This table lists 11 crystals that contain fluorine. For each one it gives the longitudinal speed of sound, elastic constant C11 and Poisson's ratio. All values were calculated with PBEsol in Quantum ESPRESSO.

| crystal | structure | longitudinal speed of sound (km/s) | C11 (GPa) | Poisson's ratio |
|---|---|---|---|---|
| LiF | wurtzite | 6.14 | 84.19 | 0.335 |
| ZnF2 | rutile | 5.69 | 127.04 | 0.358 |
| KCdF3 | cubic perovskite | 4.74 | 120.98 | 0.343 |
| NaInF4 | R-3m | 4.61 | 114.29 | 0.317 |
| Sr2ClF3 | R3m | 4.28 | 85.01 | 0.314 |
| NaInF2 | R-3m | 3.97 | 58.76 | 0.323 |
| LaAgF4 | R-3m | 3.93 | 123.72 | 0.363 |
| Cs2RbInF6 | Fm-3m | 3.22 | 71.66 | 0.353 |
| Rb2MnF6 | Fm-3m | 2.83 | 29.46 | 0.298 |
| CdPtF6 | R-3 | 2.82 | 43.17 | 0.279 |
| LiBiF6 | R-3 | 2.69 | 30.16 | 0.135 |

Now compare the elastic constant C11 with the Poisson's ratio. A higher elastic constant C11 mostly comes with a higher Poisson's ratio. But look at NaInF4 and Cs2RbInF6. NaInF4 has the higher elastic constant C11, 114.29 GPa against 71.66 GPa. Yet its Poisson's ratio is lower: 0.317 against 0.353. The Poisson's ratio runs from 0.135 for LiBiF6 up to 0.363 for LaAgF4.